Here we give calculated maximum gap near the Fermi level, outward shift of the neighbours and maximum shift of a host atom for 7 point defects in crystals that contain tin. All values come from PBE runs in the unnamed code.

```
crystal	crystal structure	defect	max. gap near the Fermi level (eV)	mean outward shift of neighbours (Å)	max. shift of a host atom (Å)
Si7SnC8	Pm	Si-on-C antisite (site 3 of 8), cell of 32 atoms	0.823	0.21	0.28
Si2Sn	C2/m	Sn-on-Si antisite (next to 3 Si and 1 Sn), cell of 36 atoms	0.293	0.17	0.18
Si7Ge4Sn	Cm	Sn-on-Si antisite (site 1 of 7), cell of 24 atoms	0.208	0.15	0.22
SiGe2Sn3N8	Pm	Sn-on-Ge antisite (site 2 of 2), cell of 28 atoms	0.777	0.14	0.23
HfSnO4	Cmmm	Sn-on-Hf antisite, cell of 24 atoms	1.974	0.00	0.01
TiPtSn	half-Heusler	Pt vacancy, cell of 23 atoms	0.496	-0.10	0.19
Sn3PbO8	Cmmm	O vacancy (site 3 of 3), cell of 23 atoms	0.973	-0.12	0.71
```

In this set, the maximum shift of a host atom is largest for the O vacancy in Sn3PbO8 (0.71 Å) and smallest for the Sn-on-Hf antisite in HfSnO4 (0.01 Å). Comparing maximum shift of a host atom with maximum gap near the Fermi level across the table reveals no clear pattern.